Crystals of space group C2/m: net spin moment per atom and band gap on the k-point mesh

For 8 crystals of space group C2/m, net spin moment per atom and band gap on the k-point mesh were calculated with PBE+U using VASP. The results are tabulated below. Zero stands for any gap under 0.1 eV.

\begin{tabular}{lrr}
\hline
crystal & net moment per atom (μB) & gap on the k-point mesh (eV) \\
\hline
CsKCr4O9 & 0.53 & 0.2 \\
CrFePbO5 & 0.50 & 1.7 \\
VAl2Fe3O8 & 0.21 & 1.2 \\
V3Fe3O8 & 0.21 & 1.4 \\
Li6V2CrF18 & 0.15 & 0.9 \\
RbNa7Ni2O6 & 0.00 & 1.7 \\
Ca2Co3O5 & 0.00 & 1.9 \\
VFePbO5 & 0.00 & 2.0 \\
\hline
\end{tabular}

The mean net spin moment per atom is 0.39 μB for the 3 crystals that contain chromium and 0.08 μB for the remainder. Where the band gap on the k-point mesh is larger, the net spin moment per atom is mostly smaller. CrFePbO5 departs from this. Its band gap on the k-point mesh is larger than that of Li6V2CrF18 (1.7 eV against 0.9 eV), yet its net spin moment per atom is larger (0.50 μB against 0.15 μB).